## Table of formation energy and density, crystals that contain hafnium

The table gives formation energy and density of 8 crystals that contain hafnium. These are calculated values, obtained with PBEsol in VASP. Unlike the other columns, mean atomic mass is not a calculated value. It is set by the formula.

<table>
<tr><th>crystal</th><th>mean atomic mass (u)</th><th>formation energy (eV/atom)</th><th>density (g/cm³)</th></tr>
<tr><td>ScHfV2Al4Sb4 (C222)</td><td>76.69</td><td>−0.20</td><td>6.9</td></tr>
<tr><td>Hf2Al3Au3 (Amm2)</td><td>128.60</td><td>−0.47</td><td>12.4</td></tr>
<tr><td>Hf3Nb3C2N4 (Cm)</td><td>74.52</td><td>−1.39</td><td>11.1</td></tr>
<tr><td>HfSe2 (fluorite)</td><td>112.14</td><td>−0.96</td><td>8.3</td></tr>
<tr><td>HfTiO4 (Cm)</td><td>48.39</td><td>−3.35</td><td>6.1</td></tr>
<tr><td>Zr2HfTiO8 (P-1)</td><td>44.73</td><td>−3.42</td><td>6.2</td></tr>
<tr><td>BaHfN2O8 (P-3m1)</td><td>39.32</td><td>−1.45</td><td>5.0</td></tr>
<tr><td>HfTi2TaO8 (Cmmm)</td><td>48.60</td><td>−3.16</td><td>7.2</td></tr>
</table>

- The density of Hf2Al3Au3 is the highest in the set (12.4 g/cm³). The density of BaHfN2O8 is the lowest (5.0 g/cm³).
- Sorting by density roughly sorts by mean atomic mass too. A higher density mostly means a higher mean atomic mass.
- The trend fails for Hf3Nb3C2N4 and ScHfV2Al4Sb4. Of the two, Hf3Nb3C2N4 has the higher density, at 11.1 g/cm³ against 6.9 g/cm³. Yet its mean atomic mass of 74.52 u is lower than the 76.69 u of ScHfV2Al4Sb4.
- The volume per atom of ScHfV2Al4Sb4 is 18.54 Å³. For Hf3Nb3C2N4 it is 11.14 Å³. This is why ScHfV2Al4Sb4 is less dense, even with heavier atoms. Density equals mean atomic mass divided by volume per atom.
- For crystals that contain oxygen (4 of them), the average density is 6.1 g/cm³. For the others it is 9.7 g/cm³.